We run PBEsol calculations in VASP on 21 crystals of space group P2_1 and collect their density and volume per atom in the table below. We work out the mean atomic mass from the formula, so it isn't a result of the calculations.

```
crystal,density (g/cm³),mean atomic mass (u),volume per atom (Å³)
GeCN2O,4.48,25.73,9.5
SiC,3.21,20.05,10.4
ZrMoO4,6.38,41.86,10.9
HfNbNO3,8.40,55.57,11.0
GaFe2P,7.75,53.10,11.4
MnCoSiGe,7.67,53.65,11.6
FePtSi2,10.35,76.77,12.3
PdRuSi2,8.34,65.91,13.1
WTeO6,6.43,50.93,13.1
CoIrGe2,12.26,99.10,13.4
InFe2P,7.89,64.37,13.5
Sn2PN3,6.31,51.74,13.6
NiPtSiGe,10.65,88.62,13.8
IrRuSiGe,11.75,98.50,13.9
ZnI2O6,5.38,46.13,14.2
Pt2SbN3,10.56,92.32,14.5
Pt2SiGe,13.18,122.72,15.5
TiPtSiGe,9.12,85.92,15.6
GaRu2Bi,12.14,120.21,16.4
LiAgSe,5.91,64.59,18.2
Ge5Sn,6.08,80.31,21.9
```

When the mean atomic mass goes up, the volume per atom mostly goes up with it. Take FePtSi2 and ZnI2O6. The mean atomic mass of FePtSi2 is higher, 76.77 u against 46.13 u, but its volume per atom, 12.3 Å³, is smaller than that of ZnI2O6, 14.2 Å³.

Another pair that doesn't fit is CoIrGe2 and LiAgSe. If you put their numbers side by side, the mean atomic mass is 99.10 u for CoIrGe2 and 64.59 u for LiAgSe, so CoIrGe2 has the higher mean atomic mass. The volume per atom, though, is 13.4 Å³ for CoIrGe2 and 18.2 Å³ for LiAgSe, which makes it smaller for CoIrGe2. The volume per atom runs from 9.5 Å³ for GeCN2O up to 21.9 Å³ for Ge5Sn.